The table below lists the surface energy, band gap and electron affinity of 13 films that contain chlorine, all calculated with PBE in VASP.

| crystal | crystal structure | film | surface energy (J/m²) | band gap (eV) | electron affinity (eV) |
|---|---|---|---|---|---|
| CsCl(001) | rock salt | 14.2 Å | 0.1 | 4.6 | 1.140 |
| Cs3K2Cl5(110) | P4/mmm | 5.7 Å | 0.1 | 4.2 | 1.238 |
| Ca2ClF3(11-20) | R3m | 7.8 Å | 0.5 | 5.1 | 1.517 |
| K3BrCl2(001) | Immm | 6.9 Å | 0.3 | 3.9 | 1.562 |
| CsTlICl(110) | P4mm | 14.1 Å | 0.1 | 3.0 | 1.987 |
| NaCl(110) | rock salt | 4.0 Å | 0.3 | 4.5 | 2.063 |
| Na2MnCl4(010) | Pbam | 6.0 Å | 0.2 | 2.0 | 3.364 |
| Bi4PClO4(010) | C2/m | 7.8 Å | 0.5 | 1.1 | 3.446 |
| NaAgBrCl(11-20) | R3m | 4.1 Å | 0.1 | 3.1 | 3.463 |
| Cs2SnCl6(100) | Fm-3m | 3.8 Å | 0.1 | 3.0 | 3.954 |
| ZnCl2(110) | I-42d | 10.3 Å | 0.2 | 3.6 | 4.062 |
| AgCl(001) | rock salt | 8.4 Å | 0.1 | 1.2 | 4.426 |
| K2PdCl6(111) | Fm-3m | 23.0 Å | 0.1 | 1.2 | 5.629 |

Of all the crystals here, Ca2ClF3(11-20) has the largest band gap (5.1 eV) and Bi4PClO4(010) the smallest (1.1 eV). Look down the table and a trend appears: crystals whose band gap is larger usually have an electron affinity that is smaller. The trend does not hold for ZnCl2(110) and Na2MnCl4(010). With 3.6 eV against 2.0 eV, ZnCl2(110) is the one whose band gap is larger, but its electron affinity is larger (4.062 eV against 3.364 eV).